Calculations with PBEsol in the unnamed plane-wave code gave the electron affinity and mean nearest-neighbour distance of 11 films with (110) faces that contain selenium shown in the table.

```json
[
  {"crystal": "NaLiAl2Se4(110)", "crystal structure": "C222_1", "film": "13.2 Å", "electron affinity (eV)": 3.105, "mean nearest-neighbour distance (Å)": 2.418},
  {"crystal": "MgPbSe2(110)", "crystal structure": "–", "film": "9 Å, Mg at the surface", "electron affinity (eV)": 3.697, "mean nearest-neighbour distance (Å)": 2.684},
  {"crystal": "SnSeS(110)", "crystal structure": "Imma", "film": "5.3 Å", "electron affinity (eV)": 4.706, "mean nearest-neighbour distance (Å)": 2.519},
  {"crystal": "Cd2TeSe(110)", "crystal structure": "–", "film": "9 Å, Se at the surface", "electron affinity (eV)": 4.333, "mean nearest-neighbour distance (Å)": 2.656},
  {"crystal": "Cd2SeS(110)", "crystal structure": "P4/mmm", "film": "11.0 Å", "electron affinity (eV)": 5.139, "mean nearest-neighbour distance (Å)": 2.682},
  {"crystal": "SnPb4Se5(110)", "crystal structure": "I4/mmm", "film": "9.1 Å", "electron affinity (eV)": 3.761, "mean nearest-neighbour distance (Å)": 2.939},
  {"crystal": "Sn3Se3S2O(110)", "crystal structure": "–", "film": "8 Å, O at the surface", "electron affinity (eV)": 5.234, "mean nearest-neighbour distance (Å)": 2.407},
  {"crystal": "MgSe(110)", "crystal structure": "rock salt", "film": "7.8 Å", "electron affinity (eV)": 3.829, "mean nearest-neighbour distance (Å)": 2.575},
  {"crystal": "CuBSe2(110)", "crystal structure": "I-42d", "film": "5.6 Å", "electron affinity (eV)": 4.816, "mean nearest-neighbour distance (Å)": 2.082},
  {"crystal": "KNaSe(110)", "crystal structure": "half-Heusler", "film": "7.7 Å", "electron affinity (eV)": 2.195, "mean nearest-neighbour distance (Å)": 3.024},
  {"crystal": "BaSe(110)", "crystal structure": "rock salt", "film": "13.9 Å", "electron affinity (eV)": 2.311, "mean nearest-neighbour distance (Å)": 3.168}
]
```

In most cases, the larger the electron affinity, the smaller the mean nearest-neighbour distance. Cd2SeS(110) and NaLiAl2Se4(110) do not follow this tendency. The electron affinity of Cd2SeS(110) is larger (5.139 eV vs. 3.105 eV), yet its mean nearest-neighbour distance is larger than that of NaLiAl2Se4(110) (2.682 Å vs. 2.418 Å).